## Table of crystals of space group R-3m that contain iridium with their density of states near the Fermi level and volume per atom

For 11 crystals of space group R-3m that contain iridium, the table gives density of states near the Fermi level and volume per atom. Everything in it was computed with PBEsol in VASP.

```
crystal     DOS within 0.2 eV of the Fermi level (states/eV per atom)  volume per atom (Å³)
NiIrSi4                                                          0.22                 14.17
Be2AlGaIr4                                                       0.27                 12.25
CoIrSi4                                                          0.34                 13.85
Lu4Ag2AuIr                                                       0.56                 20.24
Cu5Ir                                                            0.62                 12.86
IrPb                                                             0.78                 19.22
Ir6GeAs                                                          0.81                 14.74
Ir4SiGe                                                          0.87                 15.15
CdIr4                                                            0.90                 14.85
IrRu3                                                            0.97                 13.54
AlNi2PtIr4                                                       1.33                 13.28
```

The highest density of states near the Fermi level here belongs to AlNi2PtIr4, at 1.33 states/eV per atom. The lowest density of states near the Fermi level belongs to NiIrSi4, at 0.22 states/eV per atom. The density of states near the Fermi level and the volume per atom don't appear to be related in any obvious way here. Taking the 3 crystals that contain silicon as one group, their mean density of states near the Fermi level is 0.48 states/eV per atom, while the other crystals average 0.78 states/eV per atom.